For 7 crystals of space group Pmmm that contain fluorine, the band gaps were calculated with LDA in GPAW and are given in the table. The crystal structures were relaxed with PBE before these calculations. Unlike the other values, the mean atomic mass is obtained from the formula alone.

```
crystal,band gap (eV),mean atomic mass (u)
Ba3HfF10,5.10,56
ZrPb3F10,3.02,64
HfPb3F10,3.00,71
HfGe3F10,2.61,42
SnPb3F10,2.16,66
HfSn3F10,2.12,52
TiPb3F10,1.99,61
```

No systematic connection between the band gap and the mean atomic mass can be made out from the values listed. The series TiPb3F10 1.99 eV, ZrPb3F10 3.02 eV, HfPb3F10 3.00 eV follows one element down its group, yet the band gap does not move in one direction. The band gap ranges from 1.99 eV for TiPb3F10 to 5.10 eV for Ba3HfF10. For SnPb3F10 and HfSn3F10, the band gap is almost the same (2.16 eV, 2.12 eV), whereas the mean atomic mass is clearly different (66 u, 52 u).